**Computed maximum atomic spin moment and distance to the site's neighbours for tungsten-doped crystals that contain oxygen**

All entries in the table come from PBEsol calculations in VASP 6.6.1 and give the maximum atomic spin moment and distance to the site's neighbours of 9 tungsten-doped crystals that contain oxygen.

| crystal | crystal structure | defect | max. spin moment of an atom (μB) | mean distance to neighbours (Å) |
|---|---|---|---|---|
| NaNO2 | Imm2 | W-doped, cell of 32 atoms | 0.1 | 2.08 |
| YTaO4 | P2/c | W-doped, cell of 24 atoms | 0.7 | 2.00 |
| ZrO2 | P4_2/nmc | W-doped, cell of 24 atoms | 1.5 | 2.00 |
| VO2 | P4_2/mnm | W-doped, cell of 24 atoms | 1.3 | 1.93 |
| BaSrCr2O6 | Fm-3m | W-doped, cell of 40 atoms | 1.9 | 1.92 |
| YNbO4 | P2/c | W-doped, cell of 24 atoms | 0.6 | 1.91 |
| LuYTa2O8 | C2 | W-doped, cell of 24 atoms | 0.7 | 1.90 |
| LiV2O5 | Pnma | W-doped, cell of 32 atoms | 1.3 | 1.82 |
| AgReO4 | I4_1/a | W-doped, cell of 24 atoms | 0.1 | 1.81 |

The values of maximum atomic spin moment scatter without a clear dependence on distance to the site's neighbours. Of all entries, W-doped NaNO2 has the largest distance to the site's neighbours, at 2.08 Å, and W-doped AgReO4 the smallest distance to the site's neighbours, at 1.81 Å. W-doped LiV2O5 and W-doped AgReO4 nearly match in distance to the site's neighbours (1.82 Å, 1.81 Å) but not in maximum atomic spin moment (1.3 μB, 0.1 μB).